VASP calculations at the HSE06 level gave the minimum direct gaps of the 9 crystals of space group Pm that contain antimony listed here. Geometries were relaxed with r2SCAN in a preceding step. The mean atomic mass is not a calculated result but follows from the formula.

| crystal | mean atomic mass (u) | minimum direct gap (eV) |
|---|---|---|
| AlGa4In3Sb8 | 101.53 | 0.18 |
| In3SbAsP | 95.35 | 0.16 |
| Al2GaInSb3As | 84.84 | 0.72 |
| Al2Ga2Sb3As | 79.20 | 0.86 |
| AlIn7Sb2P6 | 78.76 | 0.38 |
| Al2Ga2SbAs3 | 67.49 | 1.38 |
| Al2Ga2SbP3 | 51.01 | 1.28 |
| TaNb2SbO10 | 46.32 | 3.66 |
| Nb2VSbO10 | 37.04 | 2.21 |

The largest minimum direct gap belongs to TaNb2SbO10, the smallest to In3SbAsP. The mean atomic mass tends to be lower where the minimum direct gap is larger. AlGa4In3Sb8 runs against this: its minimum direct gap is larger than that of In3SbAsP (0.18 eV against 0.16 eV), but its mean atomic mass is higher (101.53 u against 95.35 u). The minimum direct gap averages 0.36 eV over the 4 crystals that contain indium and 1.88 eV over all others.